### Crystals that contain cadmium: elastic constant C44, volume per atom and Debye temperature

Below are 10 crystals that contain cadmium with their elastic constant C44, volume per atom and Debye temperature. We computed them with MACE-MPA-0, using MACE 0.3.16.

\begin{tabular}{lrrr}
\hline
crystal & C44 (GPa) & volume per atom (Å³) & elastic Debye temperature (K) \\
\hline
Zn3CdSe2S2 (R3m) & 19.6 & 23.43 & 261 \\
Mg2ZnCdTe4 (R3m) & 11.1 & 33.85 & 178 \\
CdBi2O6 (P4\_2/mnm) & 38.4 & 14.68 & 324 \\
Zn3Cd3SeS5 (P3m1) & 15.9 & 23.71 & 244 \\
ZnCdO2 (P-4m2) & 38.2 & 14.52 & 291 \\
CsCdBr3 (cubic perovskite) & 10.7 & 35.97 & 164 \\
Mg3Cd5O8 (P3m1) & 20.6 & 15.17 & 302 \\
GaIn3Cd2O8 (R-3m) & 41.8 & 13.79 & 370 \\
Zn5CdTeS5 (P3m1) & 14.7 & 22.29 & 251 \\
CdSnN2 (R3m) & 31.8 & 16.27 & 315 \\
\hline
\end{tabular}

Of all crystals here, GaIn3Cd2O8 has the highest elastic constant C44 (41.8 GPa) and CsCdBr3 the lowest elastic constant C44 (10.7 GPa). Crystals with a higher Debye temperature mostly have a higher elastic constant C44 as well. The trend fails for Mg3Cd5O8 and ZnCdO2. Mg3Cd5O8 has the higher Debye temperature of the two, 302 K against 291 K. Still, its elastic constant C44 is lower, at 20.6 GPa against 38.2 GPa. The mean elastic constant C44 is 34.8 GPa for the 4 crystals that contain oxygen and 17.3 GPa for the rest.